Calculated maximum atomic spin moment and volume per atom of crystals that contain zinc

For this exercise I calculated the maximum atomic spin moment and volume per atom of 10 crystals that contain zinc with r2SCAN, running VASP, and collected the results in the table below.

| crystal | max. spin moment of an atom (μB) | volume per atom (Å³) |
|---|---|---|
| Mg2ZnCoF8 (P-1) | 2.767 | 11.1 |
| Zn2FeSi (Heusler) | 2.180 | 13.5 |
| MgV2ZnF10 (C2) | 1.872 | 12.3 |
| VZnO3 (Cmcm) | 1.031 | 14.0 |
| ZnCu2O4 (spinel) | 0.952 | 10.1 |
| Zn2Co3O8 (P6_3mc) | 0.682 | 9.8 |
| ZnCuO2 (P4/mmm) | 0.656 | 9.5 |
| ZnCuO2 (I4_1/amd) | 0.620 | 9.6 |
| Zn4CuO5 (I-4m2) | 0.606 | 11.8 |
| TiZnCu2Te4 (Aem2) | 0.274 | 27.6 |

No crystal in the table has a maximum atomic spin moment above that of Mg2ZnCoF8 (2.767 μB) or below that of TiZnCu2Te4 (0.274 μB). I find no clear connection between maximum atomic spin moment and volume per atom among these crystals. Among the 5 crystals that contain copper, the maximum atomic spin moment averages 0.622 μB. The remaining crystals average 1.706 μB.